Below are the longitudinal speed of sound, volume per atom and Debye temperature of 14 crystals of space group P3m1, all computed with GFN1-xTB using tblite.

| crystal | longitudinal speed of sound (km/s) | volume per atom (Å³) | elastic Debye temperature (K) |
|---|---|---|---|
| In3As2P | 3.880 | 27.51 | 196.8 |
| Si6GeSn5 | 4.473 | 26.49 | 236.5 |
| AlIn2P3 | 5.123 | 24.62 | 297.7 |
| Ga5In3P8 | 5.303 | 23.62 | 330.9 |
| AlGa5As5P | 4.265 | 23.38 | 277.1 |
| SiGe | 5.949 | 23.09 | 380.1 |
| Al3Ga3As5P | 4.820 | 22.59 | 310.1 |
| Al5InP6 | 6.431 | 22.34 | 403.3 |
| Ga5BAs6 | 4.532 | 22.16 | 282.5 |
| Al2Ga6As7N | 4.547 | 21.98 | 285.3 |
| Al8As7P | 5.352 | 21.60 | 334.8 |
| Al8AsP7 | 6.912 | 21.45 | 458.6 |
| GeC | 7.343 | 12.42 | 623.6 |
| TiSi3C4 | 9.640 | 11.32 | 767.2 |

- On the whole, the Debye temperature is lower where the volume per atom is larger.
- One exception is Ga5In3P8 compared with Ga5BAs6: a larger volume per atom (23.62 Å³ against 22.16 Å³), but a higher Debye temperature (330.9 K against 282.5 K).
- The volume per atom ranges from 11.32 Å³ for TiSi3C4 to 27.51 Å³ for In3As2P.